Below are the density of states near the Fermi level, mean nearest-neighbour distance and surface energy of 8 films with (100) faces. They were calculated, not measured. The method was PBEsol, and the program was VASP 6.6.1.

| crystal | crystal structure | film | DOS within 0.2 eV of the Fermi level (states/eV per atom) | mean nearest-neighbour distance (Å) | surface energy (J/m²) |
|---|---|---|---|---|---|
| TaVN2(100) | Imm2 | 4.3 Å | 1.01 | 2.013 | 3.45 |
| FeCo4(100) | C2/m | 10.7 Å | 1.01 | 2.402 | 2.88 |
| Al4CuRh(100) | I422 | 12.0 Å | 0.43 | 2.492 | 1.73 |
| TiNiGe2(100) | Pmn2_1 | 5.8 Å | 0.78 | 2.478 | 1.33 |
| GaNiIrBi(100) | Pmn2_1 | 3.9 Å | 0.61 | 2.417 | 0.94 |
| MoAs2(100) | I4/mmm | 6.7 Å | 0.58 | 2.566 | 0.88 |
| In4NiAg(100) | I422 | 6.7 Å | 0.46 | 2.627 | 0.67 |
| HgTe(100) | I-4m2 | 11.8 Å | 0.32 | 2.999 | 0.18 |

The table shows a tendency. A larger mean nearest-neighbour distance usually comes with a lower density of states near the Fermi level. An exception appears with TiNiGe2(100) and GaNiIrBi(100). With 2.478 Å, TiNiGe2(100) has the larger mean nearest-neighbour distance, while GaNiIrBi(100) has 2.417 Å. The density of states near the Fermi level of TiNiGe2(100), 0.78 states/eV per atom, is higher than the 0.61 states/eV per atom of GaNiIrBi(100). The mean nearest-neighbour distance is almost equal for FeCo4(100) and GaNiIrBi(100), at 2.402 Å and 2.417 Å. The density of states near the Fermi level is not. It is 1.01 states/eV per atom for FeCo4(100) and 0.61 states/eV per atom for GaNiIrBi(100).